## Table of volume per atom and density for crystals that contain boron

This page collects calculated volume per atom and density for 10 crystals that contain boron. The calculations used PBEsol+D3(BJ) in VASP 6.6.1. The mean atomic mass is not a calculated result. It follows from the formula.

```
crystal    structure  volume per atom (Å³)  mean atomic mass (u)  density (g/cm³)
HfB        rock salt                 13.42                  94.7            11.71
BAs           P4/mmm                 12.27                  42.9             5.80
BAs      zinc blende                 13.32                  42.9             5.34
ZrB           P4/mmm                 16.00                  51.0             5.29
TiB2          P6/mmm                  8.16                  23.2             4.71
MgB2     cubic Laves                  8.50                  15.3             2.99
BPO4             I-4                 10.36                  17.6             2.83
BN               R3m                  8.55                  12.4             2.41
BN          P6_3/mmc                  8.61                  12.4             2.39
RbBH4          F-43m                 12.65                  16.7             2.19
```

Crystals with a higher density mostly have a higher mean atomic mass as well. BN (R3m) breaks the pattern when set beside RbBH4. Its density is higher (2.41 g/cm³ against 2.19 g/cm³). Its mean atomic mass, however, is lower (12.4 u against 16.7 u). Density is the mean atomic mass divided by the volume per atom. For RbBH4, the mean atomic mass is larger than for BN (R3m). But the volume per atom is also larger: 12.65 Å³ against 8.55 Å³. That difference in volume is why RbBH4 ends up less dense. The density ranges from 2.19 g/cm³ for RbBH4 to 11.71 g/cm³ for HfB.